### Selenium-doped crystals and their distance to the site's neighbours, substitution energy, change in volume per atom and gap between filled and empty levels

The table that follows gathers 8 selenium-doped crystals together with their distance to the site's neighbours, substitution energy, change in volume per atom and gap between filled and empty levels. The values are not measured but calculated, with r2SCAN+D3(BJ) as implemented in the unnamed code.

```
crystal	crystal structure	defect	mean distance to neighbours (Å)	substitution energy (eV)	change in volume (%)	gap between filled and empty levels (eV)
SrSiO3	cubic perovskite	Se-doped, cell of 40 atoms	2.33	7.5	10.583	2.9
Zn2PN3	Cmc2_1	Se-doped, cell of 36 atoms	2.31	4.1	4.674	0.6
ZrI2Cl2	P2/c	Se-doped, cell of 30 atoms	2.67	2.5	0.237	0.7
Sb2Te3	R-3m	Se-doped, cell of 35 atoms	3.43	1.2	-0.076	0.0
Sc2S3	Fddd	Se-doped, cell of 40 atoms	2.66	0.6	0.565	1.3
AlGaPN	R3m	Se-doped, cell of 28 atoms	2.40	-0.2	1.769	0.0
InSbTe2S	R3m	Se-doped, cell of 35 atoms	2.79	-0.2	-0.279	0.5
AlIn3BiAs3	Amm2	Se-doped, cell of 32 atoms	2.69	-1.4	-1.143	0.0
```

The substitution energy ranges from -1.4 eV for Se-doped AlIn3BiAs3 to 7.5 eV for Se-doped SrSiO3. On the whole, crystals with a larger change in volume per atom also have a higher substitution energy, although the rule is not without exceptions. A counterexample: Se-doped AlGaPN (change in volume per atom 1.769 %, substitution energy -0.2 eV) and Se-doped Sb2Te3 (change in volume per atom -0.076 %, substitution energy 1.2 eV). The change in volume per atom of Se-doped AlGaPN is larger, yet its substitution energy is lower.

All defect energies refer to neutral defects, with atoms exchanged with the pure elements.